### Lattice parameter c and density of states near the Fermi level of crystals of the WC type

This entry holds the lattice parameter c and density of states near the Fermi level of 10 crystals of the WC type, as calculated with r2SCAN in GPAW.

| crystal | c (Å) | DOS within 0.2 eV of the Fermi level (states/eV per atom) |
|---|---|---|
| BP | 2.629 | 0.28 |
| NbC | 2.860 | 0.79 |
| AlP | 3.027 | 0.27 |
| GaP | 3.093 | 0.33 |
| TaP | 3.318 | 0.14 |
| WS | 3.361 | 0.82 |
| AlPt | 3.958 | 0.24 |
| YTe | 4.033 | 1.32 |
| LiIr | 4.381 | 0.60 |
| InAg | 4.633 | 0.27 |

The lattice parameter c is largest for InAg, with 4.633 Å, and smallest for BP, with 2.629 Å. In this table I see no clear relation between density of states near the Fermi level and lattice parameter c. Taking the 4 crystals that contain phosphorus separately, their mean lattice parameter c comes to 3.017 Å, while the others average 3.871 Å.